Calculated values for crystals of space group P-43m: minimum optical phonon frequency, volume per atom and maximum zone-centre phonon frequency without LO shift

Here we turn to 14 crystals of space group P-43m. Their minimum optical phonon frequency, volume per atom and maximum zone-centre phonon frequency without LO shift, as listed in the table, come from calculations with r2SCAN performed in the unnamed plane-wave code. The column for mean atomic mass stands apart from the others, being derived from the formula rather than calculated.

| crystal | mean atomic mass (u) | min. optical phonon at Γ (cm⁻¹) | volume per atom (Å³) | max. phonon at Γ, no LO shift (cm⁻¹) |
|---|---|---|---|---|
| Hf3SnO8 | 65.2 | 111.91 | 11.05 | 735 |
| Be4S3O | 18.5 | 255.37 | 12.24 | 713 |
| Be4Se3O | 36.1 | 154.71 | 14.12 | 657 |
| InB3As4 | 55.9 | 85.24 | 17.14 | 601 |
| Zr4PdPt3Ge4 | 112.3 | 100.96 | 19.49 | 241 |
| Zn3CdS4 | 54.6 | 71.42 | 20.92 | 324 |
| In7CuAu4 | 137.9 | 34.75 | 22.65 | 161 |
| In7Au4Pd | 141.5 | 11.19 | 22.86 | 157 |
| ZnCd3S4 | 66.4 | 54.47 | 23.80 | 299 |
| Ta3SiGe4 | 107.7 | -25.71 | 24.13 | 301 |
| Al3InAs4 | 61.9 | 75.97 | 24.14 | 368 |
| Mg3ZnSe4 | 56.8 | 79.07 | 25.39 | 310 |
| NbAu3Se4 | 125.0 | 28.21 | 27.85 | 265 |
| Sn7C | 105.4 | 44.48 | 29.74 | 427 |

- The volume per atom ranges from 11.05 Å³ for Hf3SnO8 to 29.74 Å³ for Sn7C.
- The table shows a general tendency for the volume per atom to decrease with increasing minimum optical phonon frequency, even if individual crystals depart from it.
- Counter to this trend, the minimum optical phonon frequency of Mg3ZnSe4 (79.07 cm⁻¹) is higher than that of In7CuAu4 (34.75 cm⁻¹), and yet the volume per atom of Mg3ZnSe4 (25.39 Å³) is larger than that of In7CuAu4 (22.65 Å³).
- Averaged over the 3 crystals that contain oxygen, the volume per atom is 12.47 Å³, whereas the others average 23.46 Å³.

By convention, the table lists imaginary phonon frequencies as negative numbers. A structure that shows one is therefore not stable in the form in which it was computed.